Calculated longitudinal speed of sound, density and Poisson's ratio are given for 9 crystals that contain indium, using PET-MAD-S 1.6 as implemented in UPET 0.3.1.

```
crystal      structure  longitudinal speed of sound (km/s)  density (g/cm³)  Poisson's ratio
Ga2InAsN2         Imm2                                5.31             6.20           0.3367
In6PN5              Cm                                5.31             6.44           0.3271
In2PN            P-4m2                                4.97             5.65           0.3251
GaIn2Sb2N         P3m1                                3.80             5.96           0.3308
AlIn3SbP3         Amm2                                4.64             4.59           0.2964
InPd7            Fm-3m                                4.28            11.59           0.3759
MgAlInTe2S2         C2                                3.76             3.95           0.2762
In10Sb3As6P         P1                                3.89             5.53           0.3030
Al5InAs6          Pmm2                                5.31             4.07           0.2620
```

Crystals with a higher density tend to have a higher Poisson's ratio as well. Compared with Ga2InAsN2, In6PN5 has a higher density (6.44 g/cm³ versus 6.20 g/cm³) and yet a lower Poisson's ratio (0.3271 versus 0.3367).

Crystals that contain aluminium (3 in total) have a mean Poisson's ratio of 0.2782, against 0.3331 for the others. Among all entries, InPd7 has the highest Poisson's ratio at 0.3759, while Al5InAs6 has the lowest at 0.2620. These results do not establish that every crystal listed can be made, and some are known only from calculations.